### Crystals of space group I4/mmm: density and mean nearest-neighbour distance

Here we consider 13 crystals of space group I4/mmm and report their density and mean nearest-neighbour distance, which were calculated at the rev-vdW-DF2 level with VASP. The mean atomic mass simply reflects the formula of each crystal and is not a calculated result.

| crystal | mean atomic mass (u) | density (g/cm³) | mean nearest-neighbour distance (Å) |
|---|---|---|---|
| NiPb2N2 | 100.2 | 9.5 | 2.0214 |
| MoN | 55.0 | 7.9 | 2.0791 |
| CuO | 39.8 | 7.1 | 2.0881 |
| LuCu2Si2 | 71.6 | 7.9 | 2.4674 |
| Pt2Si | 139.4 | 14.8 | 2.4817 |
| Zr2Te2C | 89.9 | 5.7 | 2.5469 |
| Pt2Ge | 154.3 | 15.1 | 2.5553 |
| TaNi2 | 99.4 | 12.7 | 2.5851 |
| ZnPb2Se3 | 119.4 | 7.5 | 2.6729 |
| LiMg2P2 | 23.5 | 2.0 | 2.6935 |
| Pt2Sn | 169.6 | 14.5 | 2.7187 |
| ZnCd2Se3 | 87.9 | 6.7 | 2.7316 |
| InCl | 75.1 | 3.7 | 2.8904 |

In terms of density, the table spans from LiMg2P2, at 2.0 g/cm³, up to Pt2Ge, at 15.1 g/cm³. A higher density generally goes along with a higher mean atomic mass in this set.

Among the departures from this tendency is MoN. Its density of 7.9 g/cm³ exceeds the 5.7 g/cm³ of Zr2Te2C, whereas its mean atomic mass (55.0 u) is lower than the 89.9 u found for Zr2Te2C. It may seem surprising that Zr2Te2C is less dense than MoN while having heavier atoms. The explanation is the volume per atom: 26.085 Å³ for Zr2Te2C against 11.559 Å³ for MoN. As density equals mean atomic mass divided by volume per atom, the extra room settles the comparison. Down the group, the series Pt2Si 14.8 g/cm³, Pt2Ge 15.1 g/cm³, Pt2Sn 14.5 g/cm³ gives a density that changes direction along the way. Averaged over the 3 crystals that contain platinum, the density is 14.8 g/cm³, while the remaining crystals average 7.1 g/cm³.